For 10 crystals that contain scandium, the maximum zone-centre phonon frequency without LO shift, formation energy and Fermi velocity were computed with PBE in VASP, and the results appear in the table.

| crystal | max. phonon at Γ, no LO shift (cm⁻¹) | formation energy (eV/atom) | mean Fermi velocity (×10⁵ m/s) |
|---|---|---|---|
| ScBN2 (P4/mmm) | 692.9 | 0.108 | 4.57 |
| ScAlAu (half-Heusler) | 240.1 | -0.604 | 2.21 |
| ScCd2Ru (Heusler) | 209.8 | 0.024 | 3.03 |
| ScPd3 (Cu3Au type) | 198.7 | -0.840 | 3.67 |
| Sc2AgSn (F-43m) | 174.5 | -0.081 | 1.42 |
| ScTaCo2 (P4/mmm) | 255.6 | -0.270 | 2.54 |
| LiSc2Pt (Heusler) | 373.2 | -0.729 | 2.34 |
| ScPt3 (Cu3Au type) | 219.5 | -1.039 | 3.78 |
| ScAg (CsCl type) | 158.4 | -0.282 | 4.30 |
| Sc2AlAg (F-43m) | 244.1 | -0.083 | 1.51 |

No clear link between the Fermi velocity and the formation energy emerged from these values. At one end of the range was ScBN2, with a Fermi velocity of 4.57 ×10⁵ m/s. At the other was Sc2AgSn, with 1.42 ×10⁵ m/s.